Data on crystals of space group Cmmm that contain arsenic: formation energy and lattice parameter a

Each of the 9 crystals of space group Cmmm that contain arsenic below appears with its formation energy and lattice parameter a, computed with PBE in CP2K 2026.2.

```
crystal	formation energy (eV/atom)	a (Å)
AlAsS4	-0.199	7.9968
In4Sb3As	0.103	7.8944
TaAsO4	-1.981	6.7842
Ga4Sb3As	0.130	6.8149
TaAsSe4	-0.256	8.9035
NaAsF4	-2.187	7.1007
NbAsSe4	-0.241	8.9353
TaAsS4	-0.434	8.3770
Al4Sb3As	0.184	7.0517
```

Sorting the entries by lattice parameter a gives no recognizable pattern in the formation energy. At 8.9353 Å, the lattice parameter a of NbAsSe4 is the largest in the table, while TaAsO4 has the smallest, 6.7842 Å. A mean lattice parameter a of 7.2537 Å holds for the 3 crystals that contain antimony, against 8.0162 Å for all others.